**Table of ionisation energy, surface energy, band gap and electron affinity for films that contain cadmium**

We ran PBEsol calculations in VASP for 16 films that contain cadmium. The table shows the resulting ionisation energy, surface energy, band gap and electron affinity.

```
crystal            crystal structure    film  ionisation energy (eV)  surface energy (J/m²)  band gap (eV)  electron affinity (eV)
CdSeO4(100)                   Pmn2_1   6.6 Å                    7.88                  0.348          2.349                   5.531
V2CdO6(010)                     C2/m   7.1 Å                    7.00                  0.673          2.263                   4.733
ZnCdSeS(11-20)                   R3m   8.1 Å                    5.87                  0.397          1.761                   4.111
CdHgS2(100)                   Pmn2_1   6.2 Å                    5.94                  0.317          1.661                   4.275
Cd5Se2S3(11-20)                  R3m   6.3 Å                    5.77                  0.408          1.637                   4.135
MgCd3Te2S2(11-20)                R3m   8.7 Å                    5.62                  0.277          1.550                   4.071
ZnCd2Te3(100)                  I-4m2   9.0 Å                    5.21                  0.280          1.497                   3.711
Cd3HgTe4(010)                     Cm   9.2 Å                    5.32                  0.210          1.372                   3.950
Cd3Se2S(010)                  Cmc2_1  11.0 Å                    5.77                  0.327          1.232                   4.537
CdTe(110)                zinc blende  16.1 Å                    5.24                  0.276          1.137                   4.100
CdSe(10-10)                 wurtzite  11.2 Å                    5.69                  0.301          1.135                   4.557
CdGeP2(110)                    I-42d   8.1 Å                    5.33                  0.702          0.831                   4.499
Ba2CdAs2(100)                 Cmc2_1   6.8 Å                    3.45                  0.827          0.644                   2.810
CdCu2SiTe4(100)                I-42m  15.2 Å                    5.24                  0.637          0.613                   4.622
CdO(110)                 zinc blende   9.0 Å                    5.76                  0.817          0.509                   5.246
CdSnP2(11-20)                   P3m1   6.2 Å                    5.29                  0.543          0.149                   5.137
```

CdSeO4(100) has the largest band gap here (2.349 eV). CdSnP2(11-20) has the smallest (0.149 eV). Crystals with a higher ionisation energy mostly have a larger band gap as well. CdO(110) and ZnCd2Te3(100) go against this tendency. CdO(110) has the higher ionisation energy (5.76 eV against 5.21 eV), but its band gap is smaller (0.509 eV against 1.497 eV). Compare CdTe(110) and CdSnP2(11-20). The ionisation energy is almost equal (5.24 eV and 5.29 eV). The band gap is clearly different (1.137 eV and 0.149 eV).